Calculations with vdW-DF-cx in SIESTA supplied the band gap and volume per atom shown below for 10 crystals of space group Fmm2.

| crystal | band gap (eV) | volume per atom (Å³) |
|---|---|---|
| AlB2N3 | 2.4 | 9.752 |
| MgZnO2 | 1.9 | 12.183 |
| InB2N3 | 1.8 | 10.800 |
| In2B3N5 | 1.6 | 11.294 |
| Rb2Hf2Au2PN3 | 0.9 | 24.781 |
| Rb2Ti2Au2PN3 | 0.9 | 23.596 |
| Rb2Zr2Au2PN3 | 0.7 | 25.047 |
| ScB2N3 | 0.4 | 9.698 |
| BP | 0.0 | 16.330 |
| B2SbN3 | 0.0 | 11.223 |

The volume per atom is largest for Rb2Zr2Au2PN3 and smallest for ScB2N3, the two values being 25.047 Å³ and 9.698 Å³. Sorting the crystals by volume per atom leaves the band gap without any clear pattern.